### Crystals that contain sulfur compared by elastic constant C13, elastic constant C12 and density

The table lists the elastic constant C13, elastic constant C12 and density of 10 crystals that contain sulfur, calculated with PBE+D3(BJ) in the unnamed code.

<table>
<tr><th>crystal</th><th>C13 (GPa)</th><th>C12 (GPa)</th><th>density (g/cm³)</th></tr>
<tr><td>TaWS4 (P-3m1)</td><td>8</td><td>62.9</td><td>7.5</td></tr>
<tr><td>Ga3InS4 (P3m1)</td><td>11</td><td>28.2</td><td>4.1</td></tr>
<tr><td>TiS2 (CdI2 type)</td><td>12</td><td>28.6</td><td>3.4</td></tr>
<tr><td>MoSeS (P3m1)</td><td>12</td><td>46.6</td><td>6.2</td></tr>
<tr><td>SiSnS4 (P-4m2)</td><td>13</td><td>−2.7</td><td>3.3</td></tr>
<tr><td>In4TeSe2S (P3m1)</td><td>14</td><td>20.4</td><td>5.4</td></tr>
<tr><td>InS (R3m)</td><td>14</td><td>24.8</td><td>4.7</td></tr>
<tr><td>TiSn3Se4S4 (P3m1)</td><td>14</td><td>30.8</td><td>5.1</td></tr>
<tr><td>VSnS4 (P-3m1)</td><td>17</td><td>37.4</td><td>4.2</td></tr>
<tr><td>Ti4Te3Se3S2 (P3m1)</td><td>19</td><td>50.0</td><td>5.4</td></tr>
</table>

The table shows a tendency for the elastic constant C12 to increase with the density. In4TeSe2S and VSnS4 go against this tendency: In4TeSe2S has the higher density (5.4 g/cm³ against 4.2 g/cm³), yet its elastic constant C12 is lower (20.4 GPa against 37.4 GPa). TaWS4 has the highest density in the table, 7.5 g/cm³, and SiSnS4 the lowest, 3.3 g/cm³.